# Calculated maximum atomic spin moment and gap between filled and empty levels of point defects in crystals that contain chromium

For 11 point defects in crystals that contain chromium we tabulate the maximum atomic spin moment and gap between filled and empty levels. These are computed results, obtained with r2SCAN using the unnamed plane-wave code.

```
crystal,crystal structure,defect,max. spin moment of an atom (μB),gap between filled and empty levels (eV)
Li2CrO4,Cmcm,12.5% V,0.2,0.1
CrBO3,R-3c,"Sn-doped, cell of 40 atoms",2.6,0.0
Rb3Cr2Cl9,P6_3/mmc,"Br-doped, cell of 28 atoms",2.7,2.4
CrF3,R-3c,"F vacancy, cell of 31 atoms",2.7,0.3
CrAl3Cd2S8,R-3m,"N interstitial, cell of 29 atoms",2.7,1.2
CrCuS2,R3m,"S-on-Cu antisite, cell of 28 atoms",2.8,0.0
CsCrS2,R-3m,"Sb-doped, cell of 28 atoms",2.9,0.2
CrReO4,P-43m,"In-doped, cell of 48 atoms",3.4,0.3
MgCrF6,R-3,"Fe-doped, cell of 32 atoms",3.5,0.0
TaCr3Ag2S8,R-3m,"Cr-on-Ag antisite, cell of 28 atoms",3.6,0.0
MnCr2O4,spinel,"O vacancy (site 1 of 2), cell of 27 atoms",4.0,1.8
```

In this table there is no clear relation between the maximum atomic spin moment and the gap between filled and empty levels. The maximum atomic spin moment ranges from 0.2 μB for Li2CrO4 with 12.5% V up to 4.0 μB for the O vacancy in MnCr2O4.